# Results for silver-doped crystals: maximum atomic spin moment and maximum gap near the Fermi level

This table gives calculated values of the maximum atomic spin moment and maximum gap near the Fermi level for 8 silver-doped crystals. All calculations were carried out with PBE in SIESTA. The crystal structures had been relaxed with PBEsol before these calculations were carried out.

| crystal | crystal structure | defect | max. spin moment of an atom (μB) | max. gap near the Fermi level (eV) |
|---|---|---|---|---|
| Zn3CdSO3 | Pm | Ag-doped, +1.5% biaxial strain in the (001) plane, cell of 32 atoms | 0.265 | 0.276 |
| ZnO | P4_2/mnm | Ag-doped, cell of 32 atoms | 0.298 | 0.666 |
| K4ZnP2 | R-3m | Ag-doped, +3% biaxial strain in the (0001) plane, cell of 28 atoms | 0.314 | 0.802 |
| MgZnO2 | R-3m | Ag-doped, cell of 28 atoms | 0.334 | 1.430 |
| Mg4ZnO5 | R-3m | Ag-doped, cell of 40 atoms | 0.392 | 2.035 |
| Mg3Al2O6 | R3m | Ag-doped, cell of 44 atoms | 0.341 | 2.265 |
| Ba2LaTaO6 | C2/m | Ag-doped, cell of 40 atoms | 0.318 | 3.244 |
| HfCdB2O6 | R-3 | Ag-doped, cell of 40 atoms | 0.424 | 3.379 |

If the crystals are compared in pairs, the one with the larger maximum atomic spin moment usually also has the larger maximum gap near the Fermi level. Ag-doped Mg4ZnO5 and Ag-doped Ba2LaTaO6 go against this tendency. The maximum atomic spin moment is larger for Ag-doped Mg4ZnO5 (0.392 μB) than for Ag-doped Ba2LaTaO6 (0.318 μB), whereas the maximum gap near the Fermi level of Ag-doped Mg4ZnO5, 2.035 eV, is smaller than that of Ag-doped Ba2LaTaO6, 3.244 eV.